**Computed density of states near the Fermi level and work function for a set of films with (100) faces that contain silicon**

For 9 films with (100) faces that contain silicon, the density of states near the Fermi level and work function were calculated with PBEsol. The program used was VASP. The table below shows the results.

```
crystal,crystal structure,film,DOS within 0.2 eV of the Fermi level (states/eV per atom),work function (eV)
BaCa2Si3(100),–,"7 Å, Ca at the surface",0.64,3.511
NbWSi2As2(100),–,"8 Å, As at the surface",0.51,4.758
Ti2PtIrSi4(100),–,"8 Å, Pt at the surface",0.58,4.488
TiVSi3Ge(100),C2,8.2 Å,0.64,4.342
CoCuSi2(100),Pmn2_1,6.8 Å,0.47,4.839
Ti2Ag2SiGe(100),Pmn2_1,7.6 Å,0.94,4.325
BaSr2Si3(100),–,"7 Å, Sr at the surface",0.75,3.396
TiSi2(100),Fddd,5.9 Å,0.71,4.033
LiLaFe2Si2(100),–,"8 Å, Li at the surface",0.81,4.031
```

The work function is largest for CoCuSi2(100), at 4.839 eV, and smallest for BaSr2Si3(100), at 3.396 eV. Crystals with a larger work function mostly have a lower density of states near the Fermi level. This is a tendency, not a strict rule. Compare Ti2Ag2SiGe(100) and BaCa2Si3(100). Ti2Ag2SiGe(100) has the larger work function, 4.325 eV against 3.511 eV. Its density of states near the Fermi level, however, is higher: 0.94 states/eV per atom against 0.64 states/eV per atom. Compare TiVSi3Ge(100) and Ti2Ag2SiGe(100). Their work functions are close, 4.342 eV against 4.325 eV. Their densities of states near the Fermi level are not: 0.64 states/eV per atom against 0.94 states/eV per atom.